Calculations with HSE06@PBE in GPAW 26.7.0 gave the band gaps shown here. The set covers 13 crystals of three elements. Geometry relaxation was done separately, using PBE. The mean atomic mass is not a calculated result. It follows from the formula.

| crystal | mean atomic mass (u) | band gap (eV) |
|---|---|---|
| InSbTe3 (Cc) | 124 | 1.083 |
| Cd5TeSe4 (I-4m2) | 101 | 1.049 |
| MgCdTe2 (P-4m2) | 98 | 2.097 |
| MgHgSe2 (P3m1) | 96 | 0.977 |
| HgPdO2 (Pmna) | 85 | 1.153 |
| Hf2N2O (Cmc2_1) | 80 | 4.441 |
| Cd3SeS2 (P3m1) | 80 | 1.453 |
| Ba2PbO4 (Pbam) | 78 | 2.331 |
| La4S5O (Cm) | 73 | 3.355 |
| Ca2TeO (R-3m) | 56 | 1.308 |
| LaYO3 (P3m1) | 55 | 5.849 |
| ZnSnCl6 (R-3) | 50 | 2.820 |
| YAlO3 (R32) | 33 | 5.905 |

Top of the range in band gap: YAlO3, 5.905 eV. Bottom: MgHgSe2, 0.977 eV. A higher mean atomic mass usually goes with a smaller band gap in this table. Compare Hf2N2O and Ca2TeO. Hf2N2O has the higher mean atomic mass, 80 u against 56 u. Its band gap, 4.441 eV, is still larger than the 1.308 eV of Ca2TeO. The 7 crystals that contain oxygen have a mean band gap of 3.477 eV. The rest average 1.580 eV.